**Sheets that contain germanium: effective hole mass, ionisation energy and mean nearest-neighbour distance**

This table gives calculated effective hole mass, ionisation energy and mean nearest-neighbour distance for 8 sheets that contain germanium. The calculations used rev-vdW-DF2 and were run in VASP.

\begin{tabular}{lrrrr}
\hline
crystal & form & hole mass (mₑ) & ionisation energy (eV) & mean nearest-neighbour distance (Å) \\
\hline
GeSe & single layer & 0.2 & 4.67 & 2.54 \\
Ge3SnSe4 & 2 layers & 0.3 & 4.83 & 2.59 \\
GeBi2Te4 & 2 layers & 0.3 & 5.04 & 3.04 \\
GeSb2Te4 & single layer & 0.3 & 5.09 & 2.98 \\
GeS & 2 layers & 1.4 & 5.11 & 2.44 \\
GeO & 2 layers & 1.7 & 5.19 & 2.08 \\
GeAs & single layer & 0.3 & 5.35 & 2.47 \\
Sc2Ge2S5 & single layer & 1.2 & 6.24 & 2.60 \\
\hline
\end{tabular}

Sc2Ge2S5 has the highest ionisation energy in the table, at 6.24 eV. GeSe has the lowest ionisation energy, at 4.67 eV. There is a clear tendency here. Where the ionisation energy is higher, the effective hole mass is usually larger too. GeAs and GeS go against this. GeAs has the higher ionisation energy (5.35 eV against 5.11 eV), yet its effective hole mass is smaller (0.3 mₑ against 1.4 mₑ). Compare GeSb2Te4 and GeS. Their ionisation energy is nearly equal, 5.09 eV and 5.11 eV, while their effective hole mass clearly differs, 0.3 mₑ and 1.4 mₑ.